Here 8 crystals that contain rhenium are compared by their density of states near the Fermi level and maximum atomic spin moment, each value calculated with PBE as implemented in VASP 6.6.1. The crystal structures used here had previously been relaxed with PBEsol.

```
crystal              DOS within 0.2 eV of the Fermi level (states/eV per atom)  max. spin moment of an atom (μB)
Mn2ReSnC (P4/mmm)                                                        0.568                             1.374
CrReSe6 (P4/m)                                                           0.664                             0.788
CrReTe6 (P4/m)                                                           0.826                             1.894
Mn3In2Re3C2 (P4mm)                                                       0.938                             2.401
CsGaRe2O6 (P4/mmm)                                                       0.567                             0.101
Mn3In2Re3C2 (P-4m2)                                                      0.772                             2.282
SrCaScReO6 (F-43m)                                                       0.409                             0.674
Mn3In2Re3C2 (Pmmm)                                                       0.773                             2.735
```

Next, set maximum atomic spin moment against density of states near the Fermi level. On the whole, the crystals with a larger maximum atomic spin moment are those with a higher density of states near the Fermi level. Mn2ReSnC runs against this trend. Its maximum atomic spin moment is larger than that of CrReSe6 (1.374 μB against 0.788 μB), yet its density of states near the Fermi level is lower (0.568 states/eV per atom against 0.664 states/eV per atom). The 3 crystals that contain indium have a mean maximum atomic spin moment of 2.473 μB. The others average 0.966 μB.